# A computational survey of net spin moment per atom and work function in films that contain manganese

Using GPAW at the PBEsol level, we have calculated the net spin moment per atom and work function of 12 films that contain manganese. The results are collected in the table below.

```
crystal	crystal structure	film	net moment per atom (μB)	work function (eV)
SrMn2P2(11-20)	P-3m1	5.7 Å	1.0	3.18
MgMnGe(001)	P4/nmm	19.3 Å	0.6	3.57
MnFe2(10-10)	P-3m1	6.8 Å	2.0	4.19
MnGe(001)	P2_13	7.0 Å	1.0	4.42
MnCdSeS(11-20)	R3m	5.7 Å	1.0	4.47
MnFe2Ni3(110)	–	10 Å, Mn at the surface	1.8	4.50
MnNiTe2(10-10)	P-3m1	3.5 Å	1.0	4.58
MnCoP(010)	Pnma	3.4 Å	1.1	4.63
MnFeGe4(100)	I422	11.7 Å	0.5	4.64
MnCo2Ge(110)	Heusler	6.0 Å	1.1	4.77
MnFePt2(110)	–	8 Å, Mn at the surface	1.9	4.84
MnFeB2(010)	Pmc2_1	4.0 Å	0.7	5.00
```

Across the table, the net spin moment per atom spans from 0.5 μB in MnFeGe4(100) up to 2.0 μB in MnFe2(10-10). For the crystals listed, knowledge of the net spin moment per atom gives little indication of the work function. Averaged over the 4 crystals that contain germanium, the net spin moment per atom is 0.8 μB. For the other crystals the mean is 1.3 μB.